**Crystals that contain sodium, calculated band gap and elastic constant C13**

Calculated band gap and elastic constant C13 of 9 crystals that contain sodium (PBEsol, VASP). The band gaps here, from PBEsol, are likely smaller than measured values.

```json
[
  {"crystal": "Na2Li2SeS", "structure": "R3m", "band gap (eV)": 2.602, "C13 (GPa)": 24.95},
  {"crystal": "NaSbS2", "structure": "R-3m", "band gap (eV)": 0.889, "C13 (GPa)": 27.98},
  {"crystal": "Na2MgF4", "structure": "I4/mmm", "band gap (eV)": 5.836, "C13 (GPa)": 32.29},
  {"crystal": "K2Na2I2O", "structure": "I4/mmm", "band gap (eV)": 1.406, "C13 (GPa)": 11.74},
  {"crystal": "NaNbN2", "structure": "R-3m", "band gap (eV)": 1.004, "C13 (GPa)": 39.48},
  {"crystal": "BaNa2SiS4", "structure": "I-42m", "band gap (eV)": 2.852, "C13 (GPa)": 21.60},
  {"crystal": "NaPF6", "structure": "R-3", "band gap (eV)": 7.401, "C13 (GPa)": 9.15},
  {"crystal": "NaCoO2", "structure": "R-3m", "band gap (eV)": 0.824, "C13 (GPa)": 77.66},
  {"crystal": "BaNaTi2O6", "structure": "P4/mmm", "band gap (eV)": 0.000, "C13 (GPa)": 90.11}
]
```

The largest band gap belongs to NaPF6, at 7.401 eV. The smallest band gap belongs to BaNaTi2O6, at 0.000 eV. As the elastic constant C13 rises, the band gap mostly falls. Compared with K2Na2I2O, Na2MgF4 has the higher elastic constant C13 (32.29 GPa against 11.74 GPa), yet its band gap of 5.836 eV is larger than the 1.406 eV of K2Na2I2O. The mean band gap is 0.743 eV among the 3 crystals that contain oxygen and 3.431 eV among the others.